Comparing distance to the site's neighbours and change in volume per atom in point defects in crystals that contain oxygen

Each row is one of 15 point defects in crystals that contain oxygen, with its distance to the site's neighbours and change in volume per atom as calculated with SevenNet-l3i5 in SevenNet.

```json
[
  {"crystal": "MgZnO2", "crystal structure": "P3m1", "defect": "P-doped, cell of 36 atoms", "mean distance to neighbours (Å)": 2.321, "change in volume (%)": 3.24},
  {"crystal": "YAlO3", "crystal structure": "R-3c", "defect": "12.5% Ba", "mean distance to neighbours (Å)": 2.519, "change in volume (%)": 2.26},
  {"crystal": "SiO2", "crystal structure": "rutile", "defect": "N-doped, cell of 24 atoms", "mean distance to neighbours (Å)": 1.735, "change in volume (%)": 1.62},
  {"crystal": "Si3GeO8", "crystal structure": "Cmmm", "defect": "6.25% N", "mean distance to neighbours (Å)": 1.764, "change in volume (%)": 1.47},
  {"crystal": "SrCa2Cu3O6", "crystal structure": "Cmmm", "defect": "F-doped, cell of 24 atoms", "mean distance to neighbours (Å)": 2.116, "change in volume (%)": 1.05},
  {"crystal": "Ca4Bi2O", "crystal structure": "I4/mmm", "defect": "10% Te", "mean distance to neighbours (Å)": 3.373, "change in volume (%)": 0.73},
  {"crystal": "TaNbO5", "crystal structure": "P2_1/m", "defect": "10% N", "mean distance to neighbours (Å)": 2.068, "change in volume (%)": 0.60},
  {"crystal": "VInB2O6", "crystal structure": "R-3", "defect": "Ti-doped, cell of 40 atoms", "mean distance to neighbours (Å)": 2.012, "change in volume (%)": 0.40},
  {"crystal": "Ta2O5", "crystal structure": "Pmmn", "defect": "12.5% Ce", "mean distance to neighbours (Å)": 2.345, "change in volume (%)": 0.24},
  {"crystal": "Ti3MnO8", "crystal structure": "P6_3mc", "defect": "V-doped, cell of 24 atoms", "mean distance to neighbours (Å)": 1.975, "change in volume (%)": 0.13},
  {"crystal": "Al2NiO4", "crystal structure": "spinel", "defect": "Cu-doped, cell of 28 atoms", "mean distance to neighbours (Å)": 1.969, "change in volume (%)": 0.06},
  {"crystal": "La2O3", "crystal structure": "P6/mmm", "defect": "F-doped, cell of 30 atoms", "mean distance to neighbours (Å)": 2.556, "change in volume (%)": 0.00},
  {"crystal": "SrTiO3", "crystal structure": "I4/mcm", "defect": "V-doped, cell of 40 atoms", "mean distance to neighbours (Å)": 1.963, "change in volume (%)": -0.30},
  {"crystal": "Ti5VO10", "crystal structure": "Amm2", "defect": "10% N", "mean distance to neighbours (Å)": 2.004, "change in volume (%)": -1.10},
  {"crystal": "Ag5Pb2O6", "crystal structure": "P-31m", "defect": "16.7% As", "mean distance to neighbours (Å)": 1.923, "change in volume (%)": -2.42}
]
```

As for change in volume per atom and distance to the site's neighbours, I can't see a clear link between them in these numbers.